The band gap, ionisation energy and electron affinity of sheets that contain tin

GPAW was used with HSE06@PBE to calculate the band gap, ionisation energy and electron affinity of 13 sheets that contain tin. The table gives the results. The geometries were not relaxed in these runs. They had been relaxed with PBE+D3(BJ) before.

```
crystal                    form  band gap (eV)  ionisation energy (eV)  electron affinity (eV)
SnPbI4             single layer           2.82                    6.33                   3.510
SnS2      turned 180°, S over S           2.24                    7.30                   5.058
SnO2                   2 layers           3.77                    9.61                   5.840
HfSn3Se8           single layer           0.90                    6.47                   5.573
HfSnSe4            single layer           1.32                    6.22                   4.895
ZnSnBr6            single layer           3.10                    7.95                   4.852
HgSnSe2            single layer           1.96                    5.96                   4.003
ZrSn3S8            single layer           1.76                    7.22                   5.452
BaSnF4                 2 layers           4.37                    6.31                   1.936
Mg2SnBr6               2 layers           3.59                    6.78                   3.188
ZnSn2O3                2 layers           1.84                    4.81                   2.968
SnO                    2 layers           2.83                    5.78                   2.950
SnSe2              single layer           1.37                    6.40                   5.034
```

In ionisation energy, SnO2 leads the table with 9.61 eV. ZnSn2O3 comes last with 4.81 eV. The electron affinity tends to follow the ionisation energy. It is mostly larger where the ionisation energy is higher. Check ZnSnBr6 and HfSn3Se8 for yourself. ZnSnBr6 has the higher ionisation energy (7.95 eV, against 6.47 eV for HfSn3Se8), yet its electron affinity (4.852 eV) is smaller than that of HfSn3Se8 (5.573 eV).